## Table of defect formation energy and maximum shift of a host atom for zirconium vacancies

The defect formation energy and maximum shift of a host atom of 13 zirconium vacancies were obtained from MACE-MPA-0 calculations run in MACE, and the results are tabulated here.

\begin{tabular}{lrrrr}
\hline
crystal & crystal structure & defect & defect formation energy (eV) & max. shift of a host atom (Å) \\
\hline
Zr3SiO8 & P-43m & Zr vacancy, cell of 47 atoms & 15.378 & 0.27 \\
ZrHfC2 & P4/mmm & Zr vacancy, cell of 31 atoms & 7.985 & 0.09 \\
Zr2HfSnS8 & C2/m & Zr vacancy, cell of 23 atoms & 6.281 & 0.97 \\
ZrSe2 & P2\_1/c & Zr vacancy, cell of 23 atoms & 4.963 & 0.80 \\
Zr4Ru2N & Fd-3m & Zr vacancy (6-fold site), cell of 27 atoms & 3.606 & 0.06 \\
ZrTi3N4 & Pm-3m & Zr vacancy, cell of 31 atoms & 3.441 & 0.10 \\
Zr2TaNb5N5 & Pmm2 & Zr vacancy (5-fold site), cell of 25 atoms & 3.211 & 0.13 \\
ZrHf2CN2 & P-3m1 & Zr vacancy, cell of 23 atoms & 3.098 & 0.08 \\
Zr2TiN3 & P-3m1 & Zr vacancy, cell of 23 atoms & 3.075 & 0.13 \\
ZrHf & WC type & Zr vacancy, cell of 35 atoms & 2.470 & 0.04 \\
Zr3O & P6\_322 & Zr vacancy, cell of 23 atoms & 2.410 & 0.10 \\
ZrFe2 & cubic Laves & Zr vacancy, cell of 23 atoms & 1.999 & 0.29 \\
Zr3Hf4Sn & Pmm2 & Zr vacancy (site 3 of 3), cell of 31 atoms & 1.808 & 0.14 \\
\hline
\end{tabular}

The highest defect formation energy in the table, 15.378 eV, was found for the Zr vacancy in Zr3SiO8. The lowest, 1.808 eV, was found for the Zr vacancy in Zr3Hf4Sn. The maximum shifts of a host atom did not follow the defect formation energies in any clear way. The defects carried no charge. Their energies referred to exchange of atoms with the pure elements.